## Crystals that contain aluminium, volume per atom and elastic constant C13

The table below gives volume per atom and elastic constant C13 for 10 crystals that contain aluminium, all calculated with PET-OMAD-S using UPET 0.3.1.

```
crystal     structure  volume per atom (Å³)  C13 (GPa)
AlIn5As3P3       P3m1                  25.9      34.65
YAlN2             R3m                  14.1      91.40
AlGaSbP          P3m1                  24.1      32.11
Sc6AlN7          R-3m                  10.7      86.11
AlIn4Sb5          R3m                  33.5      24.73
AlAg            P-3m1                  16.3      77.87
LaAlGe         I4_1md                  22.9      53.40
SrAlSnH          P3m1                  21.4      23.55
Al2Mo       CdI2 type                  14.9      62.91
Al2Ga2Sb3P       P3m1                  26.4      28.13
```

Of all entries, AlIn4Sb5 has the largest volume per atom, at 33.5 Å³, and Sc6AlN7 has the smallest, at 10.7 Å³. On the whole, elastic constant C13 falls as volume per atom rises in this table, with some exceptions. One exception is AlIn5As3P3: its volume per atom is larger than that of SrAlSnH (25.9 Å³ against 21.4 Å³), yet its elastic constant C13 is higher (34.65 GPa against 23.55 GPa).